## Selenium-doped crystals: maximum gap near the Fermi level and change in volume per atom

Calculated values of maximum gap near the Fermi level and change in volume per atom are reported here for 12 selenium-doped crystals. All calculations used PBE as implemented in VASP.

\begin{tabular}{lrrrr}
\hline
crystal & crystal structure & defect & max. gap near the Fermi level (eV) & change in volume (\%) \\
\hline
Al2SbAs & R3m & Se-doped, cell of 28 atoms & 0.7 & -1.349 \\
Al2GaSb3 & Imm2 & Se-doped, cell of 30 atoms & 0.4 & 0.184 \\
AlP & zinc blende & Se-doped, cell of 32 atoms & 1.4 & 0.386 \\
Al5GaP6 & C222 & Se-doped, cell of 24 atoms & 1.5 & 0.655 \\
CdS & wurtzite & Se-doped, cell of 36 atoms & 1.1 & 0.750 \\
MgCd3S4 & P-43m & Se-doped, cell of 32 atoms & 1.5 & 0.872 \\
In2CdS4 & spinel & Se-doped, cell of 28 atoms & 0.9 & 0.950 \\
InP & Imm2 & Se-doped, −1.2\% biaxial strain in the (110) plane, cell of 32 atoms & 0.3 & 1.682 \\
Al2GaAs2P & Pm & Se-doped, cell of 24 atoms & 1.2 & 1.998 \\
YSc2In2N5 & Cm & Se-doped, cell of 30 atoms & 1.1 & 4.877 \\
Si2GeN4 & I-42d & Se-doped, cell of 28 atoms & 0.8 & 6.390 \\
Ge3N4 & I-43d & Se-doped, cell of 28 atoms & 0.5 & 6.836 \\
\hline
\end{tabular}

The change in volume per atom ranges from -1.349 % for Se-doped Al2SbAs to 6.836 % for Se-doped Ge3N4. No clear relation between change in volume per atom and maximum gap near the Fermi level is seen in this table. Of the crystals listed, 3 contain nitrogen. Their mean change in volume per atom is 6.034 %, against 0.681 % for the others.